Distance to the site's neighbours, substitution energy and change in volume per atom of selenium-doped crystals that contain phosphorus from calculation

The following table gives calculated values of distance to the site's neighbours, substitution energy and change in volume per atom for 11 selenium-doped crystals that contain phosphorus. The calculations were carried out in SevenNet at the SevenNet-l3i5 level.

```
crystal      crystal structure                      defect  mean distance to neighbours (Å)  substitution energy (eV)  change in volume (%)
GaInP2                    C2/m  Se-doped, cell of 36 atoms                             2.86                      -1.7                 6.742
AlInSbP                    R3m  Se-doped, cell of 28 atoms                             2.73                      -0.2                 1.700
ScAl2P3                  P-6m2  Se-doped, cell of 24 atoms                             2.66                      -0.9                 0.905
Al4As3P                    R3m  Se-doped, cell of 32 atoms                             2.57                      -0.1                 1.064
Al2AsP                     R3m  Se-doped, cell of 28 atoms                             2.57                      -0.1                 1.359
Al2Ga4As3P3                 Pm  Se-doped, cell of 24 atoms                             2.57                      -0.2                 1.795
GaAlP2                    P3m1  Se-doped, cell of 36 atoms                             2.54                      -0.6                 0.865
Ga6PN5                      Cm  Se-doped, cell of 24 atoms                             2.41                       1.4                 7.375
CsMn2P2                 I4/mmm  Se-doped, cell of 25 atoms                             2.40                      -0.2                 0.296
NiPS                     P2_13  Se-doped, cell of 24 atoms                             2.36                       0.2                 1.256
Cu2PS4                   I-42m  Se-doped, cell of 56 atoms                             2.27                       2.2                 0.533
```

The distance to the site's neighbours and the substitution energy broadly move in opposite directions, so that crystals whose distance to the site's neighbours is larger usually have a lower substitution energy. Not all crystals follow the trend, as Se-doped Al4As3P and Se-doped CsMn2P2 show. The distance to the site's neighbours is larger for Se-doped Al4As3P (2.57 Å versus 2.40 Å), but the substitution energy of Se-doped Al4As3P, -0.1 eV, is higher than that of Se-doped CsMn2P2, -0.2 eV. The defects carry no charge, and their energies assume that atoms are exchanged with the pure elements.